**Crystals that contain caesium and their formation energy, shear modulus and bulk modulus**

The table below lists the formation energy, shear modulus and bulk modulus of 9 crystals that contain caesium, calculated with PBE in GPAW 26.7.0.

| crystal | formation energy (eV/atom) | shear modulus (GPa) | bulk modulus (GPa) |
|---|---|---|---|
| CsCdIF2 (Pmmm) | -1.905 | 11.0 | 30.5 |
| CsPbCl3 (cubic perovskite) | -1.568 | 9.5 | 22.3 |
| Cs5RbCl6 (P2/m) | -1.961 | 7.9 | 15.2 |
| Cs5RbBr6 (P2/m) | -1.837 | 6.6 | 12.5 |
| CsRb3H2Br2 (I4/mmm) | -0.961 | 6.5 | 11.3 |
| CsI (CsCl type) | -1.653 | 5.5 | 9.9 |
| CsRbK2I2Br2 (I-4m2) | -1.713 | 5.3 | 10.6 |
| Cs2HI (P4/mbm) | -0.860 | 4.5 | 8.5 |
| Cs2PbCl6 (Fm-3m) | -1.408 | 4.2 | 8.5 |

In most cases a crystal with a higher shear modulus than another also has a higher bulk modulus. CsRbK2I2Br2 and CsI break the rule: CsI has a higher shear modulus (5.5 GPa against 5.3 GPa) and still a lower bulk modulus (9.9 GPa against 10.6 GPa).